# Comparing mean nearest-neighbour distance and surface energy across films with (001) faces that contain oxygen

The table below gives the mean nearest-neighbour distance and surface energy for 15 films with (001) faces that contain oxygen. All numbers come from r2SCAN calculations run in VASP.

| crystal | crystal structure | film | mean nearest-neighbour distance (Å) | surface energy (J/m²) |
|---|---|---|---|---|
| CaSO4(001) | Cmcm | 14.0 Å | 1.617 | 0.433 |
| LiFeO2(001) | I4_1/amd | 4.1 Å | 2.018 | 0.947 |
| ZrTiO4(001) | C2/m | 7.2 Å | 1.932 | 1.472 |
| NaCO2(001) | P2_1/c | 20.8 Å | 1.520 | 1.903 |
| CsClO4(001) | F-43m | 4.0 Å | 1.759 | 0.080 |
| Y2HfO5(001) | Cmcm | 10.8 Å | 2.088 | 1.442 |
| SiGeO4(001) | P-42_1m | 5.6 Å | 1.684 | 1.105 |
| SnO2(001) | Fd-3m | 4.5 Å | 2.042 | 1.020 |
| ScTaO4(001) | P2_1 | 15.4 Å | 2.000 | 1.937 |
| Cd4HgO5(001) | I4/m | 9.4 Å | 2.329 | 0.723 |
| LuVO4(001) | I4_1/a | 11.0 Å | 1.811 | 0.862 |
| LiScO2(001) | P4_12_12 | 8.2 Å | 1.924 | 1.351 |
| HfSnO4(001) | P2_1/c | 10.7 Å | 2.009 | 1.627 |
| VO2(001) | P4_2/mnm | 5.6 Å | 1.777 | 1.271 |
| CsO2(001) | I4/mmm | 17.9 Å | 1.873 | 0.137 |

- The table spans values of the surface energy from 0.080 J/m² to 1.937 J/m². The top value is found for ScTaO4(001). The bottom value is found for CsClO4(001).
- There is no obvious pattern linking the surface energy to the mean nearest-neighbour distance in these data.
- NaCO2(001) and ScTaO4(001) have nearly the same surface energy, 1.903 J/m² and 1.937 J/m². Their mean nearest-neighbour distance, however, is clearly different: 1.520 Å against 2.000 Å.